## Crystals that contain niobium: density, formation energy and volume per atom

Using Quantum ESPRESSO 7.5 with PBEsol, the density, formation energy and volume per atom were calculated for 18 crystals that contain niobium. The table shows the results. Only the formula is needed for the mean atomic mass, so it does not depend on the calculations.

| crystal | structure | density (g/cm³) | formation energy (eV/atom) | mean atomic mass (u) | volume per atom (Å³) |
|---|---|---|---|---|---|
| Ta2Nb3C5 | P-6m2 | 10.275 | -0.23 | 70.07 | 11.323 |
| TiNbC2 | Imma | 6.532 | -0.81 | 41.20 | 10.474 |
| Ta2NbC3 | I4/mmm | 12.396 | -0.67 | 81.81 | 10.959 |
| NbV4Si3 | I4/mcm | 5.913 | -0.57 | 47.62 | 13.372 |
| Ba2YNbO6 | Fm-3m | 6.157 | -3.20 | 55.25 | 14.900 |
| HfNbC2 | P-3m1 | 10.015 | -0.36 | 73.85 | 12.245 |
| Y3NbO7 | Cmcm | 5.510 | -3.45 | 42.87 | 12.920 |
| Cs2NbSbO6 | P4/mmm | 6.903 | -1.87 | 57.65 | 13.867 |
| TaNb4As5 | C2/m | 8.611 | -0.31 | 92.72 | 17.879 |
| Nb4CN3 | Cmmm | 8.294 | -1.08 | 53.21 | 10.652 |
| K2NbBiO6 | P4/mmm | 5.778 | -1.83 | 47.61 | 13.682 |
| Ti3NbO8 | P2/m | 4.721 | -3.02 | 30.37 | 10.684 |
| TaNbN | P31m | 12.120 | -1.10 | 95.95 | 13.146 |
| HfNb2MoN4 | Pmm2 | 10.225 | -1.30 | 64.53 | 10.480 |
| KCaHfNbO6 | F-43m | 5.697 | -2.97 | 44.66 | 13.016 |
| NbMnC2 | P6_3/mmc | 7.540 | -0.04 | 42.97 | 9.463 |
| NbRh | P4/mmm | 10.611 | -0.43 | 97.91 | 15.322 |
| Zr2HfNbO8 | P-4m2 | 7.438 | -3.25 | 48.49 | 10.824 |

A higher mean atomic mass mostly goes with a higher density in this table. Compare Ba2YNbO6 with NbMnC2. The mean atomic mass of Ba2YNbO6 is higher (55.25 u against 42.97 u), while its density is lower (6.157 g/cm³ against 7.540 g/cm³). For Ba2YNbO6, the mean atomic mass is higher than for NbMnC2, yet the density is lower. This comes from the room each atom takes up, 14.900 Å³ against 9.463 Å³. With density equal to mean atomic mass over volume per atom, the volume wins.